Crystals that contain gallium: density and mean nearest-neighbour distance

For 19 crystals that contain gallium, the density and mean nearest-neighbour distance were calculated in SevenNet at the SevenNet-0+D3(BJ) level and are listed in the table.

```
crystal             density (g/cm³)  mean nearest-neighbour distance (Å)
La4GaCuO8 (C2/m)               6.97                                 2.12
YGa3N4 (Pm-3m)                 6.57                                 2.24
AlGaIn2O6 (R-3)                6.55                                 1.97
InGaZnO4 (R3m)                 6.24                                 2.00
ScGa2InO6 (R3)                 5.92                                 1.99
TaNbGa2O8 (Cm)                 5.88                                 1.90
AlGa2InO6 (P-3m1)              5.81                                 1.97
GaIn4Sb3As2 (Cm)               5.61                                 2.66
AlGa4N5 (R3m)                  5.53                                 1.93
Ga7InTe8 (P3m1)                5.52                                 2.58
GaIn3Te2Se2 (P3m1)             5.51                                 2.68
Ga4TeSe3 (P2/m)                5.15                                 2.47
Ga2AsP (R3m)                   4.76                                 2.38
ScAl2GaO6 (R3)                 4.60                                 1.90
GaInP2 (Pmc2_1)                4.52                                 2.41
GaInS2 (P-6m2)                 4.36                                 2.44
GaP (zinc blende)              4.15                                 2.36
LiGaO2 (Pna2_1)                4.15                                 1.89
GaH2N (P3m1)                   3.44                                 1.30
```

The mean nearest-neighbour distance and the density show no clear relation in this table. The mean nearest-neighbour distance hardly separates TaNbGa2O8 (1.90 Å) from LiGaO2 (1.89 Å). The density does, at 5.88 g/cm³ against 4.15 g/cm³. At the two ends of the mean nearest-neighbour distance range are GaIn3Te2Se2, with 2.68 Å, and GaH2N, with 1.30 Å.